# Calculated phonon-limited resistivity at 300 K, lattice parameter a and Drude plasma energy of crystals of space group Pm-3m

For 7 crystals of space group Pm-3m, the phonon-limited resistivity at 300 K, lattice parameter a and Drude plasma energy were calculated with PBEsol, using the unnamed code, and are collected in the following table.

<table>
<tr><th>crystal</th><th>resistivity from phonons at 300 K (μΩ cm)</th><th>a (Å)</th><th>Drude plasma energy (eV)</th></tr>
<tr><td>La3ScN</td><td>40</td><td>5.0871</td><td>4.4</td></tr>
<tr><td>Sc3AlO</td><td>27</td><td>4.3370</td><td>3.7</td></tr>
<tr><td>Zr4O</td><td>19</td><td>4.4962</td><td>4.8</td></tr>
<tr><td>InNi3N</td><td>32</td><td>3.8189</td><td>2.9</td></tr>
<tr><td>Ca3SnN</td><td>55</td><td>4.8422</td><td>3.0</td></tr>
<tr><td>Ca3GeN</td><td>69</td><td>4.7553</td><td>2.9</td></tr>
<tr><td>Ca3SiN</td><td>64</td><td>4.7432</td><td>2.9</td></tr>
</table>

A mean Drude plasma energy of 2.9 eV is found for the 3 crystals that contain calcium, compared with 4.0 eV for the rest. Where the Drude plasma energy is higher, the phonon-limited resistivity at 300 K is mostly lower. This does not hold for Ca3SnN and InNi3N. The Drude plasma energy of Ca3SnN is higher (3.0 eV against 2.9 eV), but its phonon-limited resistivity at 300 K is higher, at 55 μΩ cm against 32 μΩ cm.